# Computed band gaps for crystals of space group C2/m

This table contains band gaps of 10 crystals of space group C2/m, computed at the BLYP level with VASP. The geometries used here were obtained from an earlier relaxation with r2SCAN. The mean atomic mass was obtained from the formula, not from the calculations.

\begin{tabular}{lrr}
\hline
crystal & band gap (eV) & mean atomic mass (u) \\
\hline
Si3C & 0.0 & 24.07 \\
V3WO8 & 0.0 & 38.72 \\
Si3Ge & 0.7 & 39.22 \\
Na6ZnSn2 & 0.0 & 48.97 \\
Ba2LaNbO6 & 3.2 & 60.25 \\
Mg6Te5Se & 0.6 & 71.90 \\
Hf3N4 & 1.1 & 84.50 \\
Ge3Te2Se & 0.4 & 92.01 \\
Zn6Te5Se & 0.0 & 92.44 \\
Hf3As4 & 0.0 & 119.31 \\
\hline
\end{tabular}

No clear relation between the band gap and the mean atomic mass is seen in this table.